Computed lattice parameters a for crystals of the CsCl type

I calculated the lattice parameters a of 13 crystals of the CsCl type with PBE, using VASP 6.6.1, and collect the results in the table below. I obtained the mean atomic mass from the chemical formula alone, not from the calculations.

```json
[
  {"crystal": "SiF", "a (Å)": 3.026, "mean atomic mass (u)": 23.5},
  {"crystal": "NaCl", "a (Å)": 3.506, "mean atomic mass (u)": 29.2},
  {"crystal": "CaF", "a (Å)": 3.373, "mean atomic mass (u)": 29.5},
  {"crystal": "YV", "a (Å)": 3.507, "mean atomic mass (u)": 69.9},
  {"crystal": "GaMo", "a (Å)": 3.124, "mean atomic mass (u)": 82.8},
  {"crystal": "TmH", "a (Å)": 3.150, "mean atomic mass (u)": 85.0},
  {"crystal": "LaSc", "a (Å)": 3.937, "mean atomic mass (u)": 91.9},
  {"crystal": "TaN", "a (Å)": 2.752, "mean atomic mass (u)": 97.5},
  {"crystal": "RbCd", "a (Å)": 4.546, "mean atomic mass (u)": 98.9},
  {"crystal": "OsO", "a (Å)": 2.794, "mean atomic mass (u)": 103.1},
  {"crystal": "HfMo", "a (Å)": 3.322, "mean atomic mass (u)": 137.2},
  {"crystal": "BiSe", "a (Å)": 3.710, "mean atomic mass (u)": 144.0},
  {"crystal": "TaTe", "a (Å)": 3.419, "mean atomic mass (u)": 154.3}
]
```

Knowing the lattice parameter a of a crystal here gives no clear indication of its mean atomic mass. A similar lattice parameter a does not imply a similar mean atomic mass here. The lattice parameter a of CaF is 3.373 Å and that of HfMo is 3.322 Å, but their mean atomic masses are 29.5 u and 137.2 u.